**Crystals of space group Pbam that contain oxygen compared by Young's modulus and lattice parameter a**

Below are the Young's modulus and lattice parameter a of 7 crystals of space group Pbam that contain oxygen. All values come from PBE calculations run in the unnamed plane-wave code.

| crystal | Young's modulus (GPa) | a (Å) |
|---|---|---|
| Nb2O5 | 46.1 | 5.740 |
| Ta2O5 | 51.0 | 5.783 |
| HfCd2O4 | 110.5 | 5.562 |
| TiCd2O4 | 121.2 | 5.500 |
| Ca2PbO4 | 132.9 | 5.884 |
| Ca2SnO4 | 158.9 | 5.793 |
| Mg2SnO4 | 192.7 | 5.214 |

The largest lattice parameter a in the table belongs to Ca2PbO4 (5.884 Å), and the smallest to Mg2SnO4 (5.214 Å). In this table there is no clear relation between the Young's modulus and the lattice parameter a.